# Calculated maximum atomic spin moment and gap between filled and empty levels for point defects in crystals that contain oxygen

The 8 point defects in crystals that contain oxygen in the following table were each treated with optB86b-vdW in VASP, and the table shows the calculated maximum atomic spin moment and gap between filled and empty levels. Each crystal structure was first relaxed with PBEsol, and the calculations were then performed on the relaxed structures.

```
crystal     crystal structure                                      defect  max. spin moment of an atom (μB)  gap between filled and empty levels (eV)
Si3GeO8                  Immm                  Bi-doped, cell of 48 atoms                              0.22                                      0.00
YAl3O6                     R3  Al vacancy (site 2 of 3), cell of 39 atoms                              0.32                                      0.00
YNbO4                    C2/c                                     6.25% N                              0.47                                      0.51
NaNbO3                    R3c                                     16.7% N                              0.49                                      0.00
Al2Ga2GeO8                 Cm  Ga vacancy (4-fold site), cell of 25 atoms                              0.57                                      0.00
Au2O3                    Fdd2                   N-doped, cell of 30 atoms                              0.58                                      0.88
ZrTiO4                 Pmc2_1                Ti vacancy, cell of 23 atoms                              0.82                                      0.60
LaAlO3                   R-3c                   W-doped, cell of 40 atoms                              2.18                                      1.40
```

There is a general tendency for the maximum atomic spin moment to rise with the gap between filled and empty levels: a larger gap between filled and empty levels mostly goes with a larger maximum atomic spin moment. YNbO4 with 6.25% N and the Ga vacancy in Al2Ga2GeO8 go against this tendency. The gap between filled and empty levels is larger for YNbO4 with 6.25% N (0.51 eV) than for the Ga vacancy in Al2Ga2GeO8 (0.00 eV), whereas the maximum atomic spin moment of YNbO4 with 6.25% N, 0.47 μB, is smaller than that of the Ga vacancy in Al2Ga2GeO8, 0.57 μB.